For 18 crystals that contain indium we computed the band gaps at the r2SCAN level in VASP. The results are given in the following table. The geometries come from an earlier relaxation with PBE. The mean atomic mass in the table comes straight from the formula, not from the calculations.

```
crystal             mean atomic mass (u)  band gap (eV)
Ti4AlInC2 (P-6m2)                   44.7           0.00
InTl2SbS4 (P-42m)                   96.7           1.22
Al2InP3 (P3m1)                      43.6           1.63
InB2P3 (P3m1)                       38.2           0.00
AlIn2As3 (I-4m2)                    80.2           0.57
GaIn2As3 (Imm2)                     87.4           0.00
In2TeC (R3m)                        92.3           0.00
MnAlInCu (P4mm)                     65.1           0.00
In2Cd3SiO8 (Cm)                     51.6           0.84
AlGa2In3N6 (P31m)                   49.6           0.83
KIn2AgSe4 (I-4)                     86.6           0.89
In5Sb2As3 (R3m)                    104.2           0.00
AlInNiCu (I4/mmm)                   66.0           0.00
Sc6InN7 (R-3m)                      34.5           0.67
AlIn4As2P3 (R3m)                    72.9           0.70
In3BiAs3P (Amm2)                   101.1           0.00
In2CdTe2Se2 (Ama2)                 107.9           0.53
Al2InSb3 (P3m1)                     89.0           0.92
```

For GaIn2As3 the mean atomic mass is 87.4 u and for Al2InSb3 it is 89.0 u, which is nearly the same. The band gaps differ clearly, though, at 0.00 eV and 0.92 eV. The mean atomic mass and the band gap appear unrelated in this table, at least in any clear way.